Crystals of space group R3m: calculated band gaps

Calculations with revPBE+D3(BJ), run in CP2K, gave the band gaps of 9 crystals of space group R3m, which are listed in the table. All structures used here had first been relaxed with PBEsol. The mean atomic mass in the table was not a result of the calculations but followed from the formula of each crystal.

```
crystal	band gap (eV)	mean atomic mass (u)
GaAgO2	0.5	52
Ga5AsP4	1.4	55
Ga7P3N4	0.0	46
GaInSb2	0.0	107
KGaTeS	0.8	67
Zn2SeS	1.6	60
Li5AlAgSn	0.0	36
SiC	2.0	20
GaSb4N5	0.3	63
```

Splitting the table gave a mean band gap of 0.5 eV for the 6 crystals that contain gallium and of 1.2 eV for the rest. In this table, the mean atomic mass and the band gap showed no clear relation.